Crystals that contain oxygen: calculated band gaps

The band gaps in this table belong to 10 crystals that contain oxygen and result from calculations with revPBE in ABINIT. Before these calculations, another method, PBE, relaxed the structures. The column with the mean atomic mass follows from the formula and does not depend on the calculations.

| crystal | mean atomic mass (u) | band gap (eV) |
|---|---|---|
| AlPO4 (I-4) | 20.33 | 5.92 |
| ZrSi3O8 (R3m) | 25.29 | 4.67 |
| BaZrO3 (cubic perovskite) | 55.31 | 3.23 |
| SnSiO4 (P-6m2) | 35.13 | 2.63 |
| Sr3Ti2O7 (I4/mmm) | 39.22 | 1.95 |
| BaSrTiPbO6 (Pmm2) | 57.60 | 1.14 |
| RuPb2O4 (I4/mmm) | 82.78 | 0.00 |
| Sr2RuO4 (I4/mmm) | 48.62 | 0.00 |
| Ca3PbO (Pm-3m) | 68.69 | 0.00 |
| Ca3SnO (Pm-3m) | 50.99 | 0.00 |

You can see a tendency for the mean atomic mass to be lower where the band gap is larger. Compare BaSrTiPbO6 and Sr2RuO4: the band gap is 1.14 eV for BaSrTiPbO6 and 0.00 eV for Sr2RuO4, while the mean atomic mass is 57.60 u and 48.62 u. So BaSrTiPbO6 has the larger band gap but a higher mean atomic mass. If you average the band gap over the 3 crystals that contain lead, you get 0.38 eV. For the remaining crystals you get 2.63 eV.